Crystals that contain arsenic: calculated estimated Vickers hardness, Debye temperature, maximum zone-centre phonon frequency without LO shift and Poisson's ratio

We calculated the estimated Vickers hardness, Debye temperature, maximum zone-centre phonon frequency without LO shift and Poisson's ratio of 20 crystals that contain arsenic with PET-OMat-S, using UPET, and collect the results in the table below.

```
crystal      structure  estimated Vickers hardness (GPa)  elastic Debye temperature (K)  max. phonon at Γ, no LO shift (cm⁻¹)  Poisson's ratio
In2SbAs          P-4m2                               3.2                            205                                   185           0.2941
Al2InSbAs2        Imm2                               4.3                            278                                   341           0.2778
AlIn2As2P         Imm2                               4.6                            287                                   365           0.2733
AlIn4As3P2         R3m                               4.4                            274                                   354           0.2720
GaIn3SbAs3         R3m                               3.9                            236                                   233           0.2685
GaIn2SbAs2        Imm2                               3.9                            237                                   231           0.2663
AlBSbAs           Pmm2                               6.3                            360                                   539           0.2657
Ga3In3As5P        Pmm2                               4.6                            272                                   311           0.2620
Al6AsP5           C222                               6.9                            506                                   438           0.2597
Al8As5P3          Amm2                               6.3                            426                                   415           0.2577
Al3AsP2           P3m1                               6.7                            474                                   427           0.2576
Ga2InSb2As        Imm2                               4.0                            237                                   232           0.2575
Al4As3P           Pmm2                               6.2                            411                                   405           0.2570
Al2GaSb2As          Pm                               4.7                            289                                   336           0.2494
Al3Ga2As3P2         Cm                               6.3                            392                                   410           0.2478
Al3Ga3SbAs5       P3m1                               5.7                            332                                   357           0.2414
Ga7As2P3N2        Imm2                               7.9                            410                                   468           0.2413
Ga6SbAs5            Cm                               5.3                            297                                   252           0.2339
B5Sb3As2          Imm2                              13.7                            512                                   647           0.1667
B4Sb2AsP            Pm                              15.1                            573                                   725           0.1655
```

For the majority of entries, a crystal whose estimated Vickers hardness is higher than that of another also has a higher Debye temperature. Comparing AlBSbAs and Al4As3P shows a deviation from this behaviour, since AlBSbAs combines a higher estimated Vickers hardness (6.3 GPa against 6.2 GPa) with a Debye temperature that is lower (360 K against 411 K). A similar inversion also appears for Ga3In3As5P relative to Al2InSbAs2: its estimated Vickers hardness is higher (4.6 GPa against 4.3 GPa), while its Debye temperature of 272 K is lower than the value of 278 K obtained for Al2InSbAs2. With an estimated Vickers hardness of 15.1 GPa, B4Sb2AsP stands at the upper end of the range, while In2SbAs, at 3.2 GPa, marks the lower end. The mean estimated Vickers hardness is 11.7 GPa among the 3 crystals that contain boron and 5.2 GPa among the remaining ones.